## Crystals of four elements: densities of states near the Fermi level

For 10 crystals of four elements, the densities of states near the Fermi level were calculated with LDA using VASP 6.6.1, and the results are given below. These calculations started from structures that had already been relaxed with PBE+D3(BJ). The mean atomic mass required no calculation. It was determined from the formula of each crystal.

\begin{tabular}{lrrr}
\hline
crystal & structure & mean atomic mass (u) & DOS within 0.2 eV of the Fermi level (states/eV per atom) \\
\hline
HfTiPtSe6 & P3m1 & 99.47 & 0.25 \\
VReTe2S2 & P-6m2 & 92.75 & 0.53 \\
NbReSe2S2 & P-6m2 & 83.53 & 0.74 \\
VWAs2Cl2 & P-6m2 & 75.92 & 0.62 \\
NbReSeS3 & P3m1 & 75.71 & 0.76 \\
NbMo2Se3S3 & P3m1 & 68.66 & 0.29 \\
ZrMoPCl & Pmm2 & 63.40 & 0.46 \\
ScVSe2S2 & P3m1 & 52.99 & 0.53 \\
MgCuPBr & R3m & 49.68 & 0.30 \\
MgCuPCl & R3m & 38.57 & 0.27 \\
\hline
\end{tabular}

- The calculated density of states near the Fermi level was highest for NbReSeS3 (0.76 states/eV per atom) and lowest for HfTiPtSe6 (0.25 states/eV per atom).
- In these results, density of states near the Fermi level and mean atomic mass did not appear to be related in any clear way.
- The 3 crystals that contain rhenium had a mean density of states near the Fermi level of 0.68 states/eV per atom, the others one of 0.39 states/eV per atom.